# Sheets that contain sulfur: calculated layer spacing and minimum direct gap

We calculated layer spacing and minimum direct gap for 15 sheets that contain sulfur. The method was optB88-vdW, and the program was CP2K 2026.2.

```
crystal                           form  layer spacing (Å)  minimum direct gap (eV)
WS2              turned 180°, S over S              6.768                    1.829
Al2SeS                        2 layers              8.062                    2.601
HfSeS                         2 layers              6.051                    0.832
Sb2S3                         2 layers              9.181                    0.543
Zr2PtSnS8                     2 layers              5.752                    1.062
InS             turned 180°, S over In              8.197                    1.209
SnS2                          4 layers              5.786                    1.499
HfS2                          4 layers              5.884                    1.967
Ge2SeS                        2 layers              5.504                    1.454
MoS2                          3 layers              6.236                    1.612
Mo2SeS3                       2 layers              6.256                    1.537
ZrHf2S6                       2 layers              5.834                    1.645
ZrHfS4                        3 layers              5.829                    1.105
ZrS2       parallel, S over a deeper S              5.833                    1.656
HfPtSe2S2                     2 layers              5.996                    0.570
```

No clear pattern links the layer spacing to the minimum direct gap in this set. A similar layer spacing does not mean a similar minimum direct gap. Al2SeS and InS have 8.062 Å and 8.197 Å, but 2.601 eV and 1.209 eV.